## Calculated transverse speed of sound and volume per atom of crystals of space group C2

This entry collects 14 crystals of space group C2. For each one, the transverse speed of sound and volume per atom were calculated with rigid-ion Morse, and the runs were done in LAMMPS.

```
crystal        transverse speed of sound (km/s)  volume per atom (Å³)
MgZn3Ge4O12                                 2.5                 12.91
TiGe4SnO12                                  3.6                 13.32
SiSn3O8                                     3.3                 12.36
SnSiO4                                      2.4                 19.87
Zr6TiGeO16                                  4.4                 11.38
ZrSi2GeO8                                   2.0                 16.11
Mg3ZnGe4O12                                 3.1                 11.44
Si6GeSnO16                                  3.0                 14.83
Si3SnO8                                     2.6                 14.77
Mg3ZnSi4O12                                 4.1                 11.07
MgZn3Si4O12                                 3.6                 11.09
Ca2SiGeSn2O10                               3.1                 12.86
Zr6SiGeO16                                  4.6                 11.16
Si2SnO6                                     2.0                 14.82
```

The volume per atom mostly runs against the transverse speed of sound. Crystals whose transverse speed of sound is higher generally show a smaller volume per atom. The trend does not hold for TiGe4SnO12 compared with Mg3ZnGe4O12. Although TiGe4SnO12 has the higher transverse speed of sound, 3.6 km/s against 3.1 km/s, its volume per atom of 13.32 Å³ is larger than the 11.44 Å³ of Mg3ZnGe4O12.